### A table of density of states near the Fermi level and distance to the site's neighbours for point defects in crystals that contain tungsten

The table below lists the density of states near the Fermi level and distance to the site's neighbours of 15 point defects in crystals that contain tungsten, calculated with rev-vdW-DF2 in VASP.

| crystal | crystal structure | defect | DOS within 0.4 eV of the Fermi level (states/eV per atom) | mean distance to neighbours (Å) |
|---|---|---|---|---|
| TaWS4 | P-6m2 | Cr-doped, cell of 24 atoms | 0.338 | 2.353 |
| Nb2WMoS8 | Pmm2 | 12.5% Bi | 0.412 | 2.701 |
| VWSe2S2 | P3m1 | P-doped, cell of 24 atoms | 0.435 | 2.421 |
| NbW3SeS7 | P3m1 | Br-doped, cell of 36 atoms | 0.296 | 2.642 |
| ZrWTe2Se2 | P3m1 | Sb-doped, cell of 24 atoms | 0.395 | 2.972 |
| NbW3Se8 | Pmm2 | 12.5% P | 0.492 | 2.421 |
| WMoTe4 | Pmn2_1 | 6.25% As | 0.323 | 2.607 |
| TiWMoS6 | P3m1 | 4.17% As | 0.312 | 2.553 |
| NbWSe3S | P3m1 | 4.17% As | 0.509 | 2.559 |
| WMo3Te8 | Pm | Sb-doped, cell of 24 atoms | 0.356 | 2.761 |
| TaW3S8 | Pmm2 | Bi-doped, cell of 24 atoms | 0.385 | 2.651 |
| HfWTe3S | P3m1 | V-doped, cell of 24 atoms | 0.527 | 2.456 |
| TaWTeS3 | P3m1 | V-doped, cell of 24 atoms | 0.470 | 2.403 |
| NbW2MoS8 | Pmm2 | Ta-doped, cell of 24 atoms | 0.432 | 2.453 |
| WSnO5 | Pmma | 10% H | 0.168 | 1.954 |

Sorting by distance to the site's neighbours does not sort the crystals by density of states near the Fermi level in any clear way, so the two seem unrelated in this table. The density of states near the Fermi level ranges from 0.168 states/eV per atom for WSnO5 with 10% H up to 0.527 states/eV per atom for V-doped HfWTe3S. TiWMoS6 with 4.17% As and NbWSe3S with 4.17% As have nearly the same distance to the site's neighbours (2.553 Å and 2.559 Å), but their density of states near the Fermi level differs clearly: 0.312 states/eV per atom against 0.509 states/eV per atom.